For 6 point defects in crystals that contain aluminium, the maximum gap near the Fermi level and change in volume per atom listed in the table are results of calculations carried out with Quantum ESPRESSO at the PBEsol level.

```
crystal      crystal structure                                                              defect  max. gap near the Fermi level (eV)  change in volume (%)
Al4As3P                   Pmm2  S-doped, −2.4% biaxial strain in the (001) plane, cell of 32 atoms                                0.95                  -0.1
AlInCu2O4                P-3m1                                          Cd-doped, cell of 32 atoms                                0.28                   1.9
AlInP2                    P3m1                                                              25% Zn                                1.36                  -0.9
Sc2AlInN4                 Pmm2                                          Ga-doped, cell of 32 atoms                                1.30                   0.6
AlGa5N6                   P3m1                                                            6.67% Si                                1.82                   0.1
Sc2Al2In3N7                R3m                                                             14.3% O                                0.48                   2.9
```

The maximum gap near the Fermi level spans the range from 0.28 eV for Cd-doped AlInCu2O4 to 1.82 eV for AlGa5N6 with 6.67% Si. In most of these crystals a larger maximum gap near the Fermi level is matched by a smaller change in volume per atom, although this holds as a tendency rather than a rule. A counterexample is provided by Ga-doped Sc2AlInN4, whose maximum gap near the Fermi level is larger than that of S-doped Al4As3P (1.30 eV against 0.95 eV) while its change in volume per atom is larger (0.6 % against -0.1 %).